Calculated values of bulk modulus, Young's modulus and Fermi velocity for 9 crystals of three elements follow. All runs used PBEsol in the unnamed plane-wave code.

```
crystal  structure  bulk modulus (GPa)  Young's modulus (GPa)  mean Fermi velocity (×10⁵ m/s)
Al2RhRu    Heusler                 218                    320                            7.90
Ta2SiGe       Pmmm                 184                    210                            7.36
HfZn2Al     P4/mmm                 116                    187                            6.86
HfTiB2      P4/mmm                 178                    230                            6.15
TiNbGe2       Amm2                 149                    120                            5.61
ZrWSi         P3m1                 157                    101                            4.04
CuIrMo2       Pmm2                 285                    314                            3.93
PdIrO2        R-3m                 210                    139                            3.24
Ti2NbPt    Heusler                 188                    199                            2.82
```

Where the bulk modulus is higher, the Young's modulus is mostly higher as well. One exception: PdIrO2 has a higher bulk modulus than HfTiB2 (210 GPa against 178 GPa), while its Young's modulus is lower (139 GPa against 230 GPa). Likewise, ZrWSi has a higher bulk modulus than HfZn2Al (157 GPa against 116 GPa), while its Young's modulus is lower: 101 GPa against 187 GPa. The highest Young's modulus belongs to Al2RhRu, the lowest to ZrWSi.